# Calculated distance to the site's neighbours and change in volume per atom of point defects in crystals that contain arsenic

We calculated the distance to the site's neighbours and change in volume per atom of 7 point defects in crystals that contain arsenic using r2SCAN as implemented in the unnamed code. The table below collects the values.

```json
[
  {"crystal": "ZnIn2SnAs4", "crystal structure": "I-42m", "defect": "Cd-doped, cell of 32 atoms", "mean distance to neighbours (Å)": 2.6276, "change in volume (%)": 1.445},
  {"crystal": "GaInAsN", "crystal structure": "I2_12_12_1", "defect": "Al-doped, cell of 32 atoms", "mean distance to neighbours (Å)": 2.2101, "change in volume (%)": -1.844},
  {"crystal": "In3As2P", "crystal structure": "Pmm2", "defect": "S-doped, cell of 24 atoms", "mean distance to neighbours (Å)": 2.6608, "change in volume (%)": 1.478},
  {"crystal": "Ga3SbAs2", "crystal structure": "P3m1", "defect": "12.5% C", "mean distance to neighbours (Å)": 2.0614, "change in volume (%)": -5.313},
  {"crystal": "GaInAsP", "crystal structure": "I2_12_12_1", "defect": "25% Cd", "mean distance to neighbours (Å)": 2.5878, "change in volume (%)": -0.333},
  {"crystal": "Ga2In6As7P", "crystal structure": "Pm", "defect": "Te-doped, cell of 32 atoms", "mean distance to neighbours (Å)": 2.8876, "change in volume (%)": 2.570},
  {"crystal": "InHgAsSe", "crystal structure": "R3m", "defect": "Cd-doped, cell of 28 atoms", "mean distance to neighbours (Å)": 2.6324, "change in volume (%)": -0.234}
]
```

Crystals with a larger distance to the site's neighbours mostly had a larger change in volume per atom as well. A counterexample came from Cd-doped InHgAsSe and Cd-doped ZnIn2SnAs4: with 2.6324 Å the distance to the site's neighbours of Cd-doped InHgAsSe was larger than the 2.6276 Å of Cd-doped ZnIn2SnAs4, but its change in volume per atom of −0.234 % was smaller than 1.445 %. No crystal in the table exceeded the distance to the site's neighbours of Te-doped Ga2In6As7P, which came to 2.8876 Å, and none fell below the 2.0614 Å of Ga3SbAs2 with 12.5% C. For the 3 crystals that contain phosphorus, the average distance to the site's neighbours was 2.7121 Å. The remaining crystals averaged 2.3829 Å.